Calculated band gap, effective electron mass and volume per atom of crystals that contain oxygen

Listed below are band gap, effective electron mass and volume per atom of 17 crystals that contain oxygen. Every value was calculated with r2SCAN-L using VASP.

| crystal | structure | band gap (eV) | electron mass (mₑ) | volume per atom (Å³) |
|---|---|---|---|---|
| CaZnO2 | P-4m2 | 1.389 | 0.28 | 13.11 |
| Mg2GeSnO6 | C2/m | 2.644 | 0.28 | 10.05 |
| HfZn2SnO6 | R3 | 2.653 | 0.31 | 11.59 |
| Ge3Se4O2 | P1 | 1.433 | 0.40 | 23.43 |
| SbNO | I2_12_12_1 | 1.203 | 0.46 | 19.63 |
| Sc2CdO4 | R3m | 2.403 | 0.50 | 13.40 |
| AsNO | I2_12_12_1 | 2.300 | 0.50 | 14.88 |
| Li3BiO4 | I-42m | 1.488 | 0.52 | 11.82 |
| BeO | P4_2/mnm | 7.631 | 0.59 | 7.16 |
| SnSiO4 | P6_3 | 3.280 | 0.60 | 18.93 |
| Li3PO4 | I-42m | 6.431 | 0.62 | 9.47 |
| CuScO2 | R-3m | 2.366 | 0.73 | 12.81 |
| Si3SnO8 | P3 | 3.674 | 0.78 | 17.26 |
| Sc2ZnO4 | R3m | 2.926 | 0.83 | 12.31 |
| MgSc2O4 | R3m | 3.029 | 0.84 | 12.14 |
| LiAlC2O6 | R-3 | 4.927 | 1.20 | 8.62 |
| KAlC2O6 | R-3 | 4.896 | 1.37 | 11.37 |

In most cases, the effective electron mass is larger where the band gap is larger. BeO runs against this: its band gap is larger than that of MgSc2O4 (7.631 eV against 3.029 eV), yet its effective electron mass, 0.59 mₑ, is smaller than the 0.84 mₑ of MgSc2O4. Looking at the band gap alone, the range runs from 1.203 eV for SbNO to 7.631 eV for BeO. Calculations of this kind do not show whether all of these crystals can be made, and some of them exist only on paper.